# Crystals that contain indium: calculated effective hole mass and band gap

This table lists 18 crystals that contain indium together with their effective hole mass and band gap, each computed with PBEsol+D3(BJ) as implemented in GPAW 26.7.0. The geometries used here were obtained from earlier relaxations with r2SCAN.

```
crystal,structure,hole mass (mₑ),band gap (eV)
InAlSb2,P3m1,0.070,0.32
Ga3InSbP3,Cm,0.116,0.39
AlInAs2,Cm,0.126,0.55
Ga6In2SbAsP6,P1,0.130,0.62
AlInCu2Te4,I-4,0.143,0.46
Al3In3As5P,Cm,0.152,0.65
Ga3InAsP3,Cm,0.155,0.91
AlInAg2Te4,I-4,0.175,0.54
AlGa2In3P6,Cm,0.191,0.93
Al2In6AsP7,P3m1,0.201,0.88
AlInAsP,Cm,0.220,1.03
In2CdSe4,I-4,0.258,0.92
Al3In3AsP5,Cm,0.278,1.42
AlInP2,Cm,0.311,1.51
In2CdSe2S2,C2,0.328,1.12
LiInTe2,P3m1,0.384,0.44
Li2AlInTe4,I-4,0.434,1.81
ZnIn2SnO6,R3,1.912,1.22
```

In broad terms, the band gap tends to be larger where the effective hole mass is larger. LiInTe2 and Ga3InAsP3 run counter to this tendency. The effective hole mass of LiInTe2 (0.384 mₑ) exceeds that of Ga3InAsP3 (0.155 mₑ), whereas the band gap of LiInTe2 (0.44 eV) is smaller than that of Ga3InAsP3 (0.91 eV). With PBEsol+D3(BJ), computed band gaps usually fall below those obtained experimentally.